## The lattice parameter a and density of some crystals of space group Pa-3

The table gives calculated values for 10 crystals of space group Pa-3. It shows the lattice parameter a and density. We used rev-vdW-DF2 in Quantum ESPRESSO 7.5 for all of them.

| crystal | a (Å) | density (g/cm³) |
|---|---|---|
| NbTe2 | 6.871 | 7.1 |
| PdTe2 | 6.671 | 8.1 |
| ReTe2 | 6.554 | 10.4 |
| P | 6.430 | 1.5 |
| CoTe2 | 6.304 | 8.3 |
| PdSe2 | 6.233 | 7.3 |
| WSe2 | 6.208 | 9.5 |
| RuSe2 | 5.963 | 8.1 |
| WS2 | 5.898 | 8.0 |
| RuS2 | 5.636 | 6.1 |

Looking at the density and the lattice parameter a together, we find no clear relation between them.